# Transverse speed of sound, longitudinal speed of sound and linear thermal expansion coefficient at 300 K of crystals of space group Pnma

Below are 8 crystals of space group Pnma. The transverse speed of sound, longitudinal speed of sound and linear thermal expansion coefficient at 300 K shown for them are r2SCAN results from VASP.

| crystal | transverse speed of sound (km/s) | longitudinal speed of sound (km/s) | linear thermal expansion at 300 K (×10⁻⁶/K) |
|---|---|---|---|
| CaH2 | 4.2 | 7.0 | 15 |
| ZrPdSi | 3.6 | 6.3 | 8 |
| HfWSi | 3.0 | 5.3 | 6 |
| Mg2Ge | 2.9 | 5.4 | 19 |
| HfPtSi | 2.8 | 5.1 | 8 |
| TaPtSi | 2.3 | 4.9 | 8 |
| BaH2 | 2.1 | 3.7 | 15 |
| TlAgTe | 1.2 | 2.5 | 29 |

CaH2 has the highest longitudinal speed of sound here, 7.0 km/s. TlAgTe has the lowest, 2.5 km/s. The longitudinal speed of sound and the transverse speed of sound tend to move together. A higher longitudinal speed of sound usually comes with a higher transverse speed of sound. There can be exceptions. Not every pair follows this. For Mg2Ge, the longitudinal speed of sound is 5.4 km/s, above the 5.3 km/s of HfWSi. But the transverse speed of sound of Mg2Ge is 2.9 km/s, which is lower than the 3.0 km/s of HfWSi.